For each of 8 films that contain zinc, the workflow calculated the electron affinity, band gap and ionisation energy with RPBE, using SIESTA 5.4.2. The results are collected in the following table. The geometries entering the workflow had already been relaxed using PBE, not the method of the property calculations.

| crystal | crystal structure | film | electron affinity (eV) | band gap (eV) | ionisation energy (eV) |
|---|---|---|---|---|---|
| Zn5Se2S3(11-20) | R3m | 3.9 Å | 2.7 | 3.35 | 6.06 |
| Mg2ZnCdS4(11-20) | P3m1 | 4.0 Å | 2.9 | 3.37 | 6.22 |
| ZnS(11-20) | P6_3mc | 5.8 Å | 3.0 | 3.14 | 6.15 |
| MgZn4Te5(11-20) | R3m | 8.8 Å | 3.1 | 2.21 | 5.29 |
| La2ZnP2Te(11-20) | P-6m2 | 4.6 Å | 3.3 | 1.29 | 4.58 |
| Mg2Zn2HgTe5(11-20) | R3m | 6.8 Å | 3.4 | 1.88 | 5.26 |
| Mg2ZnHgTe4(11-20) | R3m | 9.1 Å | 3.5 | 1.88 | 5.37 |
| ZnSiN2(11-20) | P3m1 | 6.2 Å | 3.7 | 1.39 | 5.13 |

Looking at the band gap column, Mg2ZnCdS4(11-20) stands at the top with 3.37 eV, whereas La2ZnP2Te(11-20), at 1.29 eV, has the smallest band gap of the table. For most pairs of crystals in the table, the one whose ionisation energy is higher also has the larger band gap.

The tendency does not hold for ZnS(11-20) and Zn5Se2S3(11-20). Here the crystal with the higher ionisation energy is ZnS(11-20) (6.15 eV against 6.06 eV), but the band gap of ZnS(11-20) (3.14 eV) is smaller than that of Zn5Se2S3(11-20) (3.35 eV). If the crystals that contain sulfur are taken separately, their 3 values of band gap average 3.29 eV, whereas the others average 1.73 eV.